This table gives calculated values of the surface energy and mean nearest-neighbour distance for 8 films with (111) faces that contain platinum, with every calculation done in LAMMPS 22 Jul 2025 at the MEAM level.

| crystal | crystal structure | film | surface energy (J/m²) | mean nearest-neighbour distance (Å) |
|---|---|---|---|---|
| FePt3(111) | Cu3Au type | 6.7 Å | 2.11 | 2.7066 |
| VPt3(111) | Cu3Au type | 9.0 Å | 2.06 | 2.6747 |
| CoPt3(111) | Cu3Au type | 11.1 Å | 1.86 | 2.6768 |
| Pt(111) | fcc | 20.5 Å | 1.71 | 2.7698 |
| NiPt3(111) | Cu3Au type | 4.5 Å | 1.68 | 2.6574 |
| Ni3Pt(111) | Cu3Au type | 6.3 Å | 1.61 | 2.5299 |
| Cu3Pt(111) | Cu3Au type | 8.6 Å | 1.37 | 2.5599 |
| Al2Pt(111) | antifluorite | 10.2 Å | 0.56 | 2.5439 |

Crystals with a higher surface energy tend to have a larger mean nearest-neighbour distance as well, although this is a general tendency and not a strict rule. VPt3(111) does not follow this trend, however: its surface energy is higher than that of Pt(111) (2.06 J/m² against 1.71 J/m²), yet its mean nearest-neighbour distance, 2.6747 Å, is smaller than the 2.7698 Å of Pt(111). At 2.7698 Å, the mean nearest-neighbour distance of Pt(111) is the largest in the table, whereas Ni3Pt(111) has the smallest mean nearest-neighbour distance, with 2.5299 Å.